### Results for crystals of space group Imm2 that contain tellurium: lattice parameter b and lattice parameter a

We ran PBE calculations in ABINIT for 6 crystals of space group Imm2 that contain tellurium, and the table shows the resulting lattice parameter b and lattice parameter a.

| crystal | b (Å) | a (Å) |
|---|---|---|
| MgHg2Te3 | 14.0120 | 4.6958 |
| BeHg2Te3 | 13.3055 | 4.4322 |
| In2TeS2 | 13.2030 | 4.0598 |
| In2Te3 | 13.3905 | 4.4593 |
| ZnHg2Te3 | 13.7690 | 4.5912 |
| CdHg2Te3 | 14.1063 | 4.7122 |

At the upper end of the lattice parameter b range is CdHg2Te3, with 14.1063 Å. At the lower end is In2TeS2, with 13.2030 Å. There is no pair of crystals here whose order by lattice parameter b differs from their order by lattice parameter a.